This section collects the density of states near the Fermi level and Fermi velocity of 9 crystals that contain carbon. Every value was obtained from PBEsol calculations carried out in SIESTA. Structural relaxation had been carried out with r2SCAN before the properties were calculated.

| crystal | structure | DOS within 0.2 eV of the Fermi level (states/eV per atom) | mean Fermi velocity (×10⁵ m/s) |
|---|---|---|---|
| HfWCN | R3m | 0.31 | 6.5 |
| TiWCN | R3m | 0.34 | 6.2 |
| HfTiSiC | R3m | 0.40 | 4.8 |
| TiVCN | R3m | 0.42 | 4.3 |
| ZrMoC2 | P4/mmm | 0.43 | 6.2 |
| Nb2CN | Imm2 | 0.52 | 3.4 |
| TaNbCN | Pmm2 | 0.54 | 3.7 |
| NbVC | P3m1 | 0.59 | 2.3 |
| V2GeC | R3m | 0.66 | 3.1 |

Among all entries, the highest density of states near the Fermi level is found for V2GeC and the lowest density of states near the Fermi level for HfWCN, with values of 0.66 states/eV per atom and 0.31 states/eV per atom respectively. In these crystals, a higher Fermi velocity generally goes along with a lower density of states near the Fermi level. Comparing ZrMoC2 with HfTiSiC shows a departure from the tendency: ZrMoC2 has the higher Fermi velocity (6.2 ×10⁵ m/s versus 4.8 ×10⁵ m/s) but the higher density of states near the Fermi level (0.43 states/eV per atom versus 0.40 states/eV per atom).